For 19 crystals of space group Pm-3m that contain nitrogen, the maximum zone-centre phonon frequency without LO shift and longitudinal speed of sound were calculated with PBEsol using the unnamed plane-wave code. The results are tabulated below.

```
crystal   max. phonon at Γ, no LO shift (cm⁻¹)  longitudinal speed of sound (km/s)
La3ScN                                     257                                4.22
YSc3N                                      300                                5.28
GaCd3N                                     370                                3.54
Y3ZnN                                      403                                5.60
Sc3AgN                                     440                                5.81
HfIn3N4                                    464                                5.36
Mg3GaN                                     498                                6.69
Zr3HfN4                                    509                                7.40
Hf3SiN4                                    524                                5.95
Hf3CdN4                                    543                                6.04
Hf3VN4                                     554                                6.42
Hf3CuN4                                    557                                6.18
HfNb3CN3                                   564                                7.46
Ti3NbN4                                    583                                9.62
Ti4C3N                                     606                               10.38
HfTi3CN3                                   619                                8.48
Co4N                                       648                                6.94
V3CdN                                      668                                6.14
Ti4BN3                                     672                                9.96
```

The maximum zone-centre phonon frequency without LO shift mostly rose with the longitudinal speed of sound across the table. Zr3HfN4 (longitudinal speed of sound 7.40 km/s, maximum zone-centre phonon frequency without LO shift 509 cm⁻¹) and V3CdN (longitudinal speed of sound 6.14 km/s, maximum zone-centre phonon frequency without LO shift 668 cm⁻¹) did not fit: the crystal with the higher longitudinal speed of sound had the lower maximum zone-centre phonon frequency without LO shift. Mg3GaN and Hf3CdN4 formed a further exception. Mg3GaN had the higher longitudinal speed of sound (6.69 km/s against 6.04 km/s), yet its maximum zone-centre phonon frequency without LO shift was lower (498 cm⁻¹ against 543 cm⁻¹). The 4 crystals that contain titanium had a mean longitudinal speed of sound of 9.61 km/s. The others had a mean of 5.94 km/s.